Calculations with PBE+U in VASP 6.6.1 supply the net spin moment per atom, formation energy and volume per atom of 11 crystals of space group C2/m, which the following table sets side by side. The mean atomic mass is simple arithmetic on the formula, not an output of the calculations.

| crystal | net moment per atom (μB) | formation energy (eV/atom) | mean atomic mass (u) | volume per atom (Å³) |
|---|---|---|---|---|
| Li3Fe4SbO8 | 0.0 | -1.86 | 30.87 | 10.4 |
| V7AgO12 | 0.0 | -2.22 | 32.82 | 10.8 |
| Zr2FeCuF11 | 0.3 | -3.41 | 34.05 | 14.8 |
| K3Mn2SbO6 | 0.0 | -1.95 | 37.08 | 14.3 |
| Sr4TiV3O12 | 0.1 | -3.07 | 37.16 | 12.1 |
| Mn2CrCu3O6 | 0.9 | -1.60 | 37.38 | 11.9 |
| FeAg3P2O8 | 0.0 | -1.81 | 40.67 | 12.6 |
| Rb2Ca2FeO4 | 0.4 | -2.16 | 41.21 | 18.6 |
| Zr2MnTlF11 | 0.3 | -3.61 | 43.38 | 16.9 |
| Cr4Ir2O9F2 | 0.6 | -1.39 | 45.55 | 12.2 |
| Cs4Rb2Co2O5 | 0.0 | -1.37 | 69.26 | 25.1 |

Crystals with a larger volume per atom mostly have a higher mean atomic mass as well. The trend does not hold for Zr2FeCuF11 and Mn2CrCu3O6. The volume per atom of Zr2FeCuF11 (14.8 Å³) exceeds that of Mn2CrCu3O6 (11.9 Å³), while the mean atomic mass of Zr2FeCuF11 (34.05 u) is lower than the 37.38 u of Mn2CrCu3O6. Another exception involves K3Mn2SbO6 and Cr4Ir2O9F2. The volume per atom of K3Mn2SbO6 is larger, at 14.3 Å³ compared with 12.2 Å³, but its mean atomic mass is lower: 37.08 u versus 45.55 u.